The table below lists the volume per atom and density of states near the Fermi level of 10 crystals of space group R-3m that contain aluminium, all calculated with PBE in SIESTA 5.4.2.

```json
[
  {"crystal": "AlCd", "volume per atom (Å³)": 19.91, "DOS within 0.2 eV of the Fermi level (states/eV per atom)": 0.336},
  {"crystal": "TiAl", "volume per atom (Å³)": 16.85, "DOS within 0.2 eV of the Fermi level (states/eV per atom)": 1.119},
  {"crystal": "Li3Al2", "volume per atom (Å³)": 16.26, "DOS within 0.2 eV of the Fermi level (states/eV per atom)": 0.197},
  {"crystal": "Al3Pt2", "volume per atom (Å³)": 15.83, "DOS within 0.2 eV of the Fermi level (states/eV per atom)": 0.460},
  {"crystal": "AlPt", "volume per atom (Å³)": 15.22, "DOS within 0.2 eV of the Fermi level (states/eV per atom)": 0.274},
  {"crystal": "AlCu", "volume per atom (Å³)": 13.83, "DOS within 0.2 eV of the Fermi level (states/eV per atom)": 0.326},
  {"crystal": "Al3Ni2", "volume per atom (Å³)": 13.68, "DOS within 0.2 eV of the Fermi level (states/eV per atom)": 0.641},
  {"crystal": "Al2CS", "volume per atom (Å³)": 12.36, "DOS within 0.2 eV of the Fermi level (states/eV per atom)": 0.047},
  {"crystal": "Al2NiCu5", "volume per atom (Å³)": 12.21, "DOS within 0.2 eV of the Fermi level (states/eV per atom)": 0.331},
  {"crystal": "Al4CoNi3", "volume per atom (Å³)": 12.06, "DOS within 0.2 eV of the Fermi level (states/eV per atom)": 0.514}
]
```

In this table the volume per atom and the density of states near the Fermi level show no clear relation to each other.